Crystals that contain nitrogen: band gaps

The band gaps listed here for 13 crystals that contain nitrogen are calculated values (PBE0, VASP). Relaxation of the structures had been done earlier, with r2SCAN. The mean atomic mass is taken from the formula, not computed.

\begin{tabular}{lrrr}
\hline
crystal & structure & band gap (eV) & mean atomic mass (u) \\
\hline
Al3GaPN3 & P1 & 1.8 & 27.96 \\
GaAlN2 & Pca2\_1 & 5.1 & 31.18 \\
GaB2PN2 & P3m1 & 2.3 & 25.06 \\
Al3GaPN3 & Cm & 1.9 & 27.96 \\
Al3P2N & Pm & 2.0 & 26.15 \\
Sc3AlN4 & C2/m & 2.0 & 27.23 \\
YN & rock salt & 1.8 & 51.46 \\
ScAlGa2N4 & Pm & 4.7 & 33.43 \\
Y3ScGa2N6 & C2/m & 2.7 & 44.60 \\
YSc2AlN4 & Cm & 2.1 & 32.73 \\
GaN & zinc blende & 3.7 & 41.87 \\
Sc5Al3N8 & R-3m & 2.2 & 26.11 \\
SnH5CI3N2 & Amm2 & 2.0 & 45.37 \\
\hline
\end{tabular}

Mean band gap: 3.2 eV for the 7 crystals that contain gallium, 2.0 eV for the remaining ones. No consistent trend links mean atomic mass and band gap in these data.